The lattice parameter c and formation energy in this table belong to 10 crystals of space group Pm that contain silicon and result from calculations with revPBE in SIESTA 5.4.2. Note the difference in origin: the calculations give the other values, while the formula gives the mean atomic mass.

\begin{tabular}{lrrr}
\hline
crystal & c (Å) & formation energy (eV/atom) & mean atomic mass (u) \\
\hline
Ni2AuPtSi4 & 5.9712 & -0.2730 & 78 \\
Co3PtSi3Ge & 6.0594 & -0.4247 & 66 \\
Ni2Pt2Si3Ge & 5.9318 & -0.4639 & 83 \\
NiPt3Si2Ge2 & 6.1133 & -0.4687 & 106 \\
NiRu3Si4 & 6.3432 & -0.5240 & 59 \\
TiPdPt2Si4 & 6.3249 & -0.5435 & 82 \\
PdPt3Si3Ge & 6.1491 & -0.5633 & 106 \\
PdPt3Si4 & 6.0798 & -0.5734 & 100 \\
ZrTi2PdSi4 & 7.0318 & -0.5941 & 51 \\
PdPt2RuSi4 & 6.2461 & -0.6185 & 89 \\
\hline
\end{tabular}

Sort the table by formation energy, and the lattice parameter c mostly decreases along it. NiRu3Si4 and PdPt3Si4 go against the tendency. The formation energy of NiRu3Si4 is higher (−0.5240 eV/atom, compared with −0.5734 eV/atom), and still its lattice parameter c is larger: 6.3432 Å compared with 6.0798 Å. Split the table into the 5 crystals that contain palladium and the rest. The mean lattice parameter c is 6.3663 Å in the first group and 6.0838 Å in the second.

The results do not show whether all of these crystals can be made. Some are known only from calculations.